Results for sheets that contain selenium: layer spacing, band gap and energy above the bulk

Calculated values of layer spacing, band gap and energy above the bulk follow for 6 sheets that contain selenium. Method: PBEsol+D3. Program: GPAW.

```
crystal        form  layer spacing (Å)  band gap (eV)  energy above the bulk (J/m²)
Al2SeS     4 layers             7.9683            1.3                           0.3
SnSe2      3 layers             5.8763            0.6                           0.4
Ga2TeSe    4 layers             8.0681            0.4                           0.4
SnSeS      3 layers             5.8045            0.7                           0.4
GaTlTeSe   3 layers             8.0906            0.0                           0.5
BiSbTe2Se  2 layers             9.6300            0.4                           0.6
```

The layer spacing ranges from 5.8045 Å for SnSeS to 9.6300 Å for BiSbTe2Se. On the whole, the band gap is smaller where the layer spacing is larger. Al2SeS and SnSe2 are an exception. The layer spacing of Al2SeS, 7.9683 Å, exceeds that of SnSe2, 5.8763 Å, yet the band gap of Al2SeS is larger: 1.3 eV against 0.6 eV. Taking the 3 crystals that contain tellurium, the layer spacing averages 8.5962 Å, against 6.5497 Å for the remainder. Al2SeS and GaTlTeSe have nearly the same layer spacing (7.9683 Å and 8.0906 Å) but clearly different band gap: 1.3 eV against 0.0 eV.